Results: density of states near the Fermi level and work function for films with (100) faces that contain silicon

I ran PBEsol calculations in VASP for 9 films with (100) faces that contain silicon and collected their density of states near the Fermi level and work function in the table below. I did not relax the structures with the method used for these numbers. They were relaxed with PBE first.

| crystal | crystal structure | film | DOS within 0.2 eV of the Fermi level (states/eV per atom) | work function (eV) |
|---|---|---|---|---|
| CoNi2Si6(100) | I4/mmm | 7.6 Å | 0.280 | 5.0 |
| LaPt2SiGe(100) | P4/nmm | 8.7 Å | 0.377 | 4.1 |
| HfPtSi2(100) | Pmn2_1 | 8.2 Å | 0.389 | 4.3 |
| WSi2(100) | I4/mmm | 9.7 Å | 0.513 | 5.0 |
| LaIr2Si2(100) | I4/mmm | 6.2 Å | 0.624 | 4.2 |
| MoSiGe(100) | I4mm | 8.2 Å | 0.665 | 4.8 |
| TiSi2(100) | Fddd | 3.6 Å | 0.681 | 4.0 |
| TaWSi2Ge2(100) | – | 8 Å, Ge at the surface | 0.691 | 4.4 |
| TiCoSi(100) | Pnma | 12.2 Å | 0.968 | 4.9 |

There is no clear tendency linking density of states near the Fermi level and work function among these entries.